Results for crystals of space group R3: densities of states near the Fermi level

In this table you will find 8 crystals of space group R3. I computed their densities of states near the Fermi level with PBEsol, running CP2K. I should add that the structures themselves were relaxed earlier with PBE, not with the method used for these values. The mean atomic mass in the table is not a result of the calculations. It follows directly from the formula.

```
crystal     mean atomic mass (u)  DOS within 0.2 eV of the Fermi level (states/eV per atom)
Ta3ZnMo3Ge                 121.1                                                        0.8
LaRuBi2O6                   75.4                                                        0.5
LaTiBi2O6                   70.1                                                        0.2
Li2TaOsO6                   48.1                                                        0.3
Sc2MnBiO6                   45.0                                                        0.4
ScTi2BiO6                   44.6                                                        0.5
Li2NbOsO6                   39.3                                                        0.4
Li2VOsO6                    35.1                                                        0.6
```

If there is a connection between density of states near the Fermi level and mean atomic mass in these crystals, the table does not show it clearly. I find the highest density of states near the Fermi level for Ta3ZnMo3Ge, at 0.8 states/eV per atom, and the lowest for LaTiBi2O6, at 0.2 states/eV per atom. I find a fall in density of states near the Fermi level at each step of Li2VOsO6 0.6 states/eV per atom, Li2NbOsO6 0.4 states/eV per atom, Li2TaOsO6 0.3 states/eV per atom, where one element is replaced by the one below it in the group.